The table below lists the work function, density of states near the Fermi level and net spin moment per atom of 9 films that contain nickel, calculated with LDA in SIESTA. We did not relax the structures again. They had been relaxed earlier with PBEsol.

```
crystal        crystal structure                     film  work function (eV)  DOS within 0.2 eV of the Fermi level (states/eV per atom)  net moment per atom (μB)
NiCu(001)                   C2/m                    3.8 Å               5.383                                                       1.87                     0.115
NiPd(001)                   C2/m                   13.0 Å               5.240                                                       1.65                     0.528
Ni5Pd2(100)                 C2/m                    4.0 Å               4.971                                                       2.16                     0.618
Co2Ni3(001)                 Immm                   18.4 Å               4.290                                                       1.28                     1.028
Fe3NiB2(110)                Fmm2                    3.6 Å               4.574                                                       0.73                     1.078
Co4NiPd2(100)                  –  10 Å, Ni at the surface               4.371                                                       1.20                     1.178
FeNi3(311)            Cu3Au type                    6.3 Å               4.587                                                       1.09                     1.206
Fe2Ni3(100)                 C2/m                    7.1 Å               4.271                                                       1.08                     1.509
FeCoNi(11-20)               P3m1                    3.7 Å               4.378                                                       1.41                     1.735
```

In most cases, the crystals with the larger net spin moment per atom showed the smaller work function. FeNi3(311) and Co2Ni3(001) went against the tendency. The net spin moment per atom was larger for FeNi3(311) (1.206 μB) than for Co2Ni3(001) (1.028 μB), while the work function of FeNi3(311) (4.587 eV) was larger than that of Co2Ni3(001) (4.290 eV). FeCoNi(11-20) came out with the largest net spin moment per atom, 1.735 μB, while NiCu(001) had the smallest net spin moment per atom, 0.115 μB.